# Crystals that contain tellurium, calculated volume per atom and entropy at 298 K

For 11 crystals that contain tellurium, the volume per atom and entropy at 298 K given below were calculated with PET-OMAD-S, using UPET.

```
crystal      structure  volume per atom (Å³)  entropy at 298 K (J/(K·mol of atoms))
Pb3Te2S          P-3m1                30.704                                   53.4
OsTe2             Pa-3                22.004                                   34.3
SrPb3Te4         Pm-3m                34.216                                   53.7
Cd2TeS           P-4m2                29.201                                   42.3
MgCd3Te4         P-43m                34.024                                   45.6
Cd4TeSe3         P-43m                29.603                                   44.4
CaTe         rock salt                31.131                                   40.4
K2HgSnTe4        I-42m                32.942                                   49.5
BeTe       zinc blende                22.129                                   26.7
Tl2CdTe4           I-4                35.013                                   51.2
FeTe2             Pa-3                19.913                                   32.2
```

The entropy at 298 K is highest for SrPb3Te4, at 53.7 J/(K·mol of atoms), and lowest for BeTe, at 26.7 J/(K·mol of atoms). A higher entropy at 298 K tends to accompany a larger volume per atom, though not in every case. Contrary to this tendency, the volume per atom of Pb3Te2S (30.704 Å³) is smaller than that of MgCd3Te4 (34.024 Å³), even though the entropy at 298 K of Pb3Te2S (53.4 J/(K·mol of atoms)) is higher than that of MgCd3Te4 (45.6 J/(K·mol of atoms)).